**Calculated bulk modulus, minimum optical phonon frequency and shear modulus of crystals of space group R3m**

We calculated the bulk modulus, minimum optical phonon frequency and shear modulus of 11 crystals of space group R3m with PBE+D3(BJ), using VASP 6.6.1. The results are collected in the table.

| crystal | bulk modulus (GPa) | min. optical phonon at Γ (cm⁻¹) | shear modulus (GPa) |
|---|---|---|---|
| WPBr | 68.39 | 153.4 | 51 |
| WTeS | 60.63 | 152.1 | 43 |
| MoAsBr | 57.25 | 144.7 | 39 |
| BiSbTe3 | 39.48 | 46.6 | 25 |
| Sc2Te2Se | 35.54 | 60.1 | 22 |
| GaSe | 31.39 | 53.6 | 20 |
| Zn2NCl | 48.80 | 69.5 | 17 |
| InSe | 26.99 | 38.6 | 15 |
| Ga2PBr | 26.53 | 39.8 | 13 |
| Mg2PCl | 34.70 | 69.3 | 12 |
| Cd2PI | 29.80 | 33.1 | 7 |

On the whole, a higher minimum optical phonon frequency goes together with a higher bulk modulus in this table. One exception is Ga2PBr. Its minimum optical phonon frequency is higher than that of Cd2PI (39.8 cm⁻¹ against 33.1 cm⁻¹), and still its bulk modulus, at 26.53 GPa, is lower than that of Cd2PI, at 29.80 GPa. The minimum optical phonon frequency ranges from 33.1 cm⁻¹ for Cd2PI to 153.4 cm⁻¹ for WPBr. Averaged over the 3 crystals that contain bromine, the minimum optical phonon frequency is 112.6 cm⁻¹. The remaining crystals give a mean of 65.4 cm⁻¹.